## Table of lattice parameter a and Debye temperature for crystals of space group P-4m2 that contain phosphorus

The table below lists the lattice parameter a and Debye temperature of 8 crystals of space group P-4m2 that contain phosphorus, as calculated with r2SCAN in GPAW 26.7.0.

```
crystal   a (Å)  elastic Debye temperature (K)
Ga2SbP   4.0995                            335
Ga2AsP   3.9442                            392
AlInP2   4.0174                            393
GaBP2    3.4989                            627
GaInP2   4.0123                            363
Al4As3P  3.9829                            435
B2AsP    3.2948                            849
In2SbP   4.3937                            240
```

The Debye temperature and the lattice parameter a generally moved in opposite directions: a higher Debye temperature mostly went with a smaller lattice parameter a. This tendency did not hold for AlInP2 and Ga2AsP. Although AlInP2 had the higher Debye temperature (393 K against 392 K), its lattice parameter a of 4.0174 Å was larger than the 3.9442 Å of Ga2AsP. The lattice parameter a ranged from 3.2948 Å for B2AsP to 4.3937 Å for In2SbP. The 3 crystals that contain indium had a mean lattice parameter a of 4.1411 Å, compared with 3.7641 Å for the others.